## Crystals of space group P3m1: volume per atom, formation energy and density

In the following table, 11 crystals of space group P3m1 are compared by their volume per atom, formation energy and density. These values come from calculations with optB88-vdW in VASP 6.6.1. Unlike the other columns, the mean atomic mass was not calculated in the runs but simply worked out from the formula.

```
crystal        volume per atom (Å³)  mean atomic mass (u)  formation energy (eV/atom)  density (g/cm³)
Al2GaAs2P                    22.568                    51                      -0.541             3.73
NbSi2C3                      11.860                    31                      -0.004             4.32
SiGe3                        23.205                    61                       0.029             4.40
ZrSeS                        24.314                    67                      -1.594             4.60
Al2InAsN2                    16.190                    45                      -0.462             4.64
Ga2InSbAs2                   27.654                    88                      -0.209             5.26
SnC5                          8.853                    30                       1.123             5.59
ZrHfSO                       14.830                    79                      -2.079             8.90
AuPd2SnSb                    20.460                   130                      -0.271            10.56
AgAuPd2Sn                    19.392                   127                      -0.177            10.90
HfTa2NbCo6Ge2                13.330                    94                      -0.362            11.75
```

Among these crystals, the formation energy is highest for SnC5 (1.123 eV/atom) and lowest for ZrHfSO (-2.079 eV/atom). In this table, there is no clear relation between the formation energy and the volume per atom. The 3 crystals that contain tin have a mean formation energy of 0.225 eV/atom, while the others have a mean formation energy of -0.653 eV/atom.

These results do not show whether each crystal can be produced in practice, and some of the structures exist only on paper.